# Maximum atomic spin moments for crystals that contain manganese

Below are the maximum atomic spin moments of 8 crystals that contain manganese, as calculated using revTPSS in VASP. Relaxed structures from r2SCAN served as the starting point for these calculations. The mean atomic mass column comes from the formula alone and involves no calculation.

```
crystal,max. spin moment of an atom (μB),mean atomic mass (u)
MnFe3Co2 (P-3m1),2.667,56.72
Mn3AlC (Pm-3m),2.741,40.76
MnO2 (Fd-3m),2.844,28.98
Mn3Fe3SbP2 (P-6),2.959,57.34
MnFeSb (P-62m),3.413,77.51
MnFe2NiPt2 (P4/mmm),3.713,102.58
MnGeSb2TeSe4 (Cm),4.285,90.51
CsMnI3 (P6_3/mmc),4.334,113.71
```

At the top of the range for maximum atomic spin moment is CsMnI3, with 4.334 μB. At the bottom is MnFe3Co2, with 2.667 μB. Crystals whose maximum atomic spin moment is larger mostly show a higher mean atomic mass as well. Compare MnO2 with MnFe3Co2: maximum atomic spin moment 2.844 μB against 2.667 μB, mean atomic mass 28.98 u against 56.72 u. Here the larger maximum atomic spin moment comes with a lower mean atomic mass, contrary to the tendency.